### Calculated lattice parameter a, Poisson's ratio and longitudinal speed of sound of crystals of space group P2/m that contain iridium

This page collects calculated lattice parameter a, Poisson's ratio and longitudinal speed of sound for 9 crystals of space group P2/m that contain iridium. The calculations were carried out in UPET at the PET-OMat-S level.

```
crystal      a (Å)  Poisson's ratio  longitudinal speed of sound (km/s)
NiIrRu2Si8    6.90           0.3752                               5.931
Co4NiCu2Ir    4.37           0.3066                               5.249
Cu2AgIr       4.63           0.3557                               4.335
CoIr2RuSi8    6.94           0.3720                               5.672
CoNiIrRuSi8   6.87           0.3904                               5.854
Ir3WO8        4.60           0.3389                               5.869
NiPdIrRuSi8   6.78           0.4004                               5.590
Ni3Cu3Ir2     4.55           0.3071                               5.062
Al5Co2NiIr2   6.49           0.2952                               5.784
```

Of all crystals in the table, Co4NiCu2Ir has the smallest lattice parameter a (4.37 Å) and CoIr2RuSi8 the largest (6.94 Å). A tendency can be seen for the lattice parameter a to be larger in crystals whose Poisson's ratio is higher.

An exception is found for NiPdIrRuSi8 and CoIr2RuSi8: the Poisson's ratio of NiPdIrRuSi8 is higher (0.4004 against 0.3720), yet its lattice parameter a is smaller (6.78 Å against 6.94 Å). For Ir3WO8 and Al5Co2NiIr2, too, the tendency does not hold. The Poisson's ratio of Ir3WO8 is higher (0.3389 against 0.2952), but a lattice parameter a of 4.60 Å is calculated for Ir3WO8, which is smaller than the 6.49 Å obtained for Al5Co2NiIr2. A mean lattice parameter a of 6.87 Å is found for the 4 crystals that contain silicon, compared with 4.93 Å for the rest.